# Calculated density of states near the Fermi level, defect formation energy and maximum shift of a host atom in point defects in crystals that contain carbon

The table lists density of states near the Fermi level, defect formation energy and maximum shift of a host atom for 18 point defects in crystals that contain carbon. All values were calculated with PBEsol in GPAW.

| crystal | crystal structure | defect | DOS within 0.4 eV of the Fermi level (states/eV per atom) | defect formation energy (eV) | max. shift of a host atom (Å) |
|---|---|---|---|---|---|
| Si3Ge2C | Imm2 | C vacancy, cell of 29 atoms | 0.165 | 0.5 | 0.578 |
| TiC | rock salt | C interstitial, cell of 33 atoms | 0.185 | 4.8 | 0.418 |
| SiC | I4/mmm | C vacancy, +2% biaxial strain in the (001) plane, cell of 31 atoms | 0.114 | 1.1 | 0.088 |
| InC | rock salt | In interstitial, cell of 33 atoms | 0.470 | 3.6 | 0.559 |
| Ga13C2 | R-3m | C vacancy, cell of 29 atoms | 0.283 | 1.0 | 0.269 |
| Ta3NbSi4C8 | I-4m2 | Si-on-Ta antisite (site 2 of 2), cell of 32 atoms | 0.475 | -0.9 | 0.140 |
| CrMoC2 | P6_3/mmc | C vacancy, cell of 31 atoms | 0.423 | 1.3 | 0.089 |
| MoSi2C3 | P3m1 | C-on-Si antisite (site 1 of 4), cell of 48 atoms | 0.310 | 3.8 | 0.232 |
| Si4GeC | Imm2 | C-on-Si antisite (next to 1 C), cell of 30 atoms | 0.053 | 1.4 | 0.332 |
| MoSiC2 | P6_3mc | C vacancy (next to 3 Mo and 1 Si), cell of 31 atoms | 0.478 | 0.4 | 0.436 |
| Ge7C | P3m1 | C-on-Ge antisite (site 3 of 7), cell of 32 atoms | 0.160 | 2.3 | 0.407 |
| Ge2PbC3 | P3m1 | O interstitial, cell of 25 atoms | 0.111 | -1.3 | 0.401 |
| TiTa2C3 | Immm | H interstitial, cell of 31 atoms | 0.287 | 1.7 | 0.139 |
| Si3C | P3m1 | C-on-Si antisite (next to 1 C), cell of 36 atoms | 0.216 | 0.2 | 0.359 |
| Si14GeC | P3m1 | Si vacancy (site 6 of 14), cell of 47 atoms | 0.142 | 3.4 | 0.338 |
| Ti3AlC | Pm-3m | C-on-Al antisite, cell of 35 atoms | 0.655 | 2.9 | 0.079 |
| SrHfB2C2 | P-3m1 | Hf vacancy, cell of 23 atoms | 0.191 | 1.8 | 0.062 |
| Zr2CS | P6_3/mmc | C-on-S antisite, cell of 32 atoms | 0.244 | 3.9 | 0.140 |

Of the crystals in the table, the C vacancy in Si3Ge2C has the largest maximum shift of a host atom, at 0.578 Å. The smallest maximum shift of a host atom belongs to the Hf vacancy in SrHfB2C2, at 0.062 Å. The density of states near the Fermi level does not follow the maximum shift of a host atom in any clear way here. For the C vacancy in SiC the maximum shift of a host atom is 0.088 Å, close to the 0.089 Å of the C vacancy in CrMoC2. The density of states near the Fermi level of the C vacancy in SiC, 0.114 states/eV per atom, differs clearly from the 0.423 states/eV per atom of the C vacancy in CrMoC2. The 5 crystals that contain germanium have a mean maximum shift of a host atom of 0.411 Å. For the others the mean is 0.232 Å.

All defects here carry no charge. Atoms are exchanged with the pure elements in the energy reference.